# Carbon interstitials in crystals that contain tin compared by maximum shift of a host atom and defect formation energy

For 6 carbon interstitials in crystals that contain tin, the table gives maximum shift of a host atom and defect formation energy. Everything in it was computed with MACE-MPA-0 in MACE 0.3.16.

```
crystal     crystal structure                                                                   defect  max. shift of a host atom (Å)  defect formation energy (eV)
ScSn3                P6_3/mmc                                         C interstitial, cell of 25 atoms                           0.20                          1.56
SnC                    P6_3mc                                         C interstitial, cell of 37 atoms                           0.62                          0.83
Zr2SnC               P6_3/mmc                                         C interstitial, cell of 33 atoms                           0.64                          2.00
FeCu2SnSe4              I-42m                                         C interstitial, cell of 33 atoms                           1.03                          3.14
TaSnS2               P6_3/mmc                                         C interstitial, cell of 33 atoms                           1.19                          2.49
GeSn                     Fmmm  C interstitial, +3% biaxial strain in the (001) plane, cell of 37 atoms                           0.42                          2.06
```

The defect formation energy ranges from 0.83 eV for the C interstitial in SnC up to 3.14 eV for the C interstitial in FeCu2SnSe4. Going up in defect formation energy, the maximum shift of a host atom mostly goes up as well: a higher defect formation energy tends to come with a larger maximum shift of a host atom. It doesn't hold for the C interstitial in ScSn3 and the C interstitial in SnC. With 1.56 eV against 0.83 eV, the C interstitial in ScSn3 has the higher defect formation energy of the two, yet its maximum shift of a host atom (0.20 Å) is smaller than that of the C interstitial in SnC (0.62 Å).

For the defect energies, the atoms are taken from or given to the pure elements, and the defects carry no charge.